### Crystals that contain gallium and their bulk modulus, Grüneisen parameter and minimum direct gap

Each of the 7 crystals that contain gallium below appears with its bulk modulus, Grüneisen parameter and minimum direct gap, computed with r2SCAN in VASP.

| crystal | structure | bulk modulus (GPa) | Grüneisen parameter at 300 K | minimum direct gap (eV) |
|---|---|---|---|---|
| GaSb | R-3m | 51.32 | 0.875 | 0.309 |
| GaInCu2Se4 | I-4 | 64.13 | 1.008 | 0.319 |
| Ga3SbAsP | Cm | 69.54 | 0.762 | 0.762 |
| Ga3AsP2 | Imm2 | 84.18 | 0.773 | 1.824 |
| Ga3InN4 | Cm | 177.38 | 0.809 | 1.389 |
| Ga2Ru | Fddd | 180.64 | 1.954 | 1.126 |
| GaN | P4_2/mnm | 184.97 | 0.764 | 2.310 |

On the whole, the minimum direct gap follows the bulk modulus, with a higher bulk modulus usually accompanied by a larger minimum direct gap. For Ga2Ru and Ga3AsP2, the tendency is reversed. Although Ga2Ru has the higher bulk modulus (180.64 GPa against 84.18 GPa), its minimum direct gap of 1.126 eV is smaller than that of Ga3AsP2, 1.824 eV. The bulk modulus ranges from 51.32 GPa for GaSb to 184.97 GPa for GaN.